## Calculated effective hole mass, volume per atom and band gap for crystals of space group I4/mmm

Listed below are 6 crystals of space group I4/mmm with their effective hole mass, volume per atom and band gap. All values were calculated with PBEsol in VASP.

\begin{tabular}{lrrr}
\hline
crystal & hole mass (mₑ) & volume per atom (Å³) & band gap (eV) \\
\hline
Mg2CdPbF8 & 2.56 & 12.49 & 3.7 \\
Ca2CrCl2O2 & 1.78 & 16.09 & 0.4 \\
Sr4Ti3O10 & 1.43 & 12.50 & 1.8 \\
SrS2 & 0.80 & 25.35 & 1.4 \\
Ca2ZnN2 & 0.76 & 15.71 & 0.7 \\
Ca4Bi2S & 0.16 & 30.99 & 0.6 \\
\hline
\end{tabular}

The band gap and the volume per atom broadly run in opposite directions: the crystals with a larger band gap mostly have a smaller volume per atom. This does not hold for SrS2 and Ca2CrCl2O2. The band gap of SrS2 is larger (1.4 eV against 0.4 eV), but its volume per atom is larger, at 25.35 Å³ against 16.09 Å³.